A worked example: formation energy and lattice parameter a in crystals of space group P6_3mc

We calculated the formation energy and lattice parameter a of 7 crystals of space group P6_3mc with AM05, running the calculations in VASP. The table gathers the results. The mean atomic mass is listed for convenience. It is taken from the formula, not from the calculations.

```
crystal  mean atomic mass (u)  formation energy (eV/atom)  a (Å)
SiC                     20.05                      -0.262  3.078
TiSiC2                  24.99                      -0.075  3.221
ZrSiC2                  35.83                       0.025  3.353
NbSiC2                  36.25                       0.156  3.199
TaSiC2                  58.26                       0.128  3.200
LuPdGe                 118.01                      -0.918  4.354
LuAuGe                 148.19                      -0.797  4.385
```

For lattice parameter a, the table runs from 3.078 Å for SiC up to 4.385 Å for LuAuGe. In this table, lattice parameter a and mean atomic mass tend to move in the same direction, with a larger lattice parameter a in most cases pairing with a higher mean atomic mass. Not every pair follows this rule. TiSiC2 has a larger lattice parameter a than NbSiC2 (3.221 Å against 3.199 Å), yet its mean atomic mass is lower: 24.99 u against 36.25 u.